### Crystals with the cubic perovskite structure: mean nearest-neighbour distance and Debye temperature

The table lists mean nearest-neighbour distance and Debye temperature for 6 crystals with the cubic perovskite structure, all calculated with LDA in the unnamed code.

| crystal | mean nearest-neighbour distance (Å) | elastic Debye temperature (K) |
|---|---|---|
| AlInO3 | 1.9700 | 594.9 |
| LaFeO3 | 2.0368 | 547.3 |
| BaFeO3 | 2.0806 | 583.5 |
| HfPbO3 | 2.2106 | 415.9 |
| PbZrO3 | 2.2245 | 445.6 |
| RbAgF3 | 2.3047 | 272.5 |

On the whole, the crystals with a higher Debye temperature are those with a smaller mean nearest-neighbour distance, with some exceptions. BaFeO3 runs against this: its Debye temperature is higher than that of LaFeO3 (583.5 K against 547.3 K), yet its mean nearest-neighbour distance, 2.0806 Å, is larger than the 2.0368 Å of LaFeO3.